Results for films with (11-20) faces: ionisation energy, minimum direct gap and electron affinity

This section reports calculated values of the ionisation energy, minimum direct gap and electron affinity for 8 films with (11-20) faces. All calculations were carried out in SIESTA 5.4.2 at the BLYP level. All calculations used structures that had previously been relaxed with PBE.

```
crystal            crystal structure             film  ionisation energy (eV)  minimum direct gap (eV)  electron affinity (eV)
ZnGeN2(11-20)                    R3m            4.8 Å                    5.29                     0.83                     4.7
Ga2InSb2As(11-20)               P3m1            8.8 Å                    4.33                     0.74                     3.6
Si3Ge(11-20)                     R3m  7.8 Å, H-capped                    4.48                     1.40                     3.1
Pb4TeSeS2(11-20)                 R3m            4.4 Å                    4.46                     1.62                     2.9
MgZn4Se4S(11-20)                 R3m            4.0 Å                    5.55                     2.75                     2.8
Y2Ni2BiSb(11-20)                 R3m            4.5 Å                    2.91                     0.49                     2.4
YAlO3(11-20)                    R-3c            8.0 Å                    6.07                     4.03                     2.1
Na3I2Cl(11-20)                 P-3m1            6.6 Å                    5.09                     3.16                     1.9
```

Among the entries, YAlO3(11-20) has the largest minimum direct gap, at 4.03 eV, and Y2Ni2BiSb(11-20) has the smallest minimum direct gap, at 0.49 eV. The ionisation energy and the minimum direct gap show a broad tendency to go together. Crystals with a higher ionisation energy mostly also have a larger minimum direct gap. The trend does not hold for all pairs. The ionisation energy of ZnGeN2(11-20) is higher than that of Pb4TeSeS2(11-20) (5.29 eV against 4.46 eV), but its minimum direct gap is smaller (0.83 eV against 1.62 eV).